Table of maximum shift of a host atom, maximum gap near the Fermi level and defect formation energy for point defects in crystals that contain silicon

Here are 15 point defects in crystals that contain silicon with their maximum shift of a host atom, maximum gap near the Fermi level and defect formation energy. The values were calculated with PBE, using VASP.

```
crystal,crystal structure,defect,max. shift of a host atom (Å),max. gap near the Fermi level (eV),defect formation energy (eV)
HfSiC2,P3m1,"Hf vacancy (site 3 of 3), cell of 35 atoms",0.1,0.53,7.88
MgZnSi2N4,Pc,"N vacancy (site 4 of 4), cell of 31 atoms",0.1,1.68,5.05
TiSi3O8,C2/m,"Ti-on-Si antisite (site 2 of 2), cell of 36 atoms",0.1,1.41,-0.95
SiC,R3m,"H interstitial, cell of 41 atoms",0.1,1.40,3.08
Si6GeC5,P31m,"C vacancy (site 2 of 2), cell of 35 atoms",0.2,0.38,2.96
SiSnC2,P-4m2,"C-on-Si antisite, cell of 32 atoms",0.2,1.07,4.68
SiC7,P-42m,"C vacancy (site 2 of 3), −1% biaxial strain in the (001) plane, cell of 31 atoms",0.2,1.00,3.13
Al2SiO5,Pnnm,"O interstitial, cell of 33 atoms",0.3,2.97,2.20
Mg4Si3SnN8,C2,"Mg-on-Si antisite (site 2 of 2), cell of 32 atoms",0.3,2.51,4.92
HfSi2SnO8,I-4m2,"Sn-on-Si antisite (site 2 of 2), cell of 36 atoms",0.4,2.37,5.90
TaInSi2O8,I-4m2,"O interstitial, cell of 37 atoms",0.5,3.07,2.53
SiO2,Pna2_1,"O vacancy (site 1 of 2), cell of 23 atoms",0.7,5.48,5.01
SiGeO4,Cmmm,"O vacancy (next to 1 Ge and 2 Si), cell of 23 atoms",0.7,2.99,4.36
SiGe2SnO8,Cmm2,"O vacancy (next to 1 Ge, 1 O, 1 Si and 1 Sn), cell of 23 atoms",0.8,1.90,3.53
YScSi2O7,C2,"O interstitial, cell of 34 atoms",0.9,3.37,1.74
```

The maximum gap near the Fermi level ranges from 0.38 eV for the C vacancy in Si6GeC5 up to 5.48 eV for the O vacancy in SiO2. There is a tendency for a larger maximum shift of a host atom to go with a larger maximum gap near the Fermi level. It is a tendency, not a strict rule.

The tendency does not hold for the C vacancy in Si6GeC5 and the N vacancy in MgZnSi2N4. Although the C vacancy in Si6GeC5 has a larger maximum shift of a host atom (0.2 Å against 0.1 Å), its maximum gap near the Fermi level (0.38 eV) is smaller than that of the N vacancy in MgZnSi2N4 (1.68 eV). Among the 5 crystals that contain carbon, the maximum gap near the Fermi level averages 0.88 eV, while the other crystals average 2.77 eV.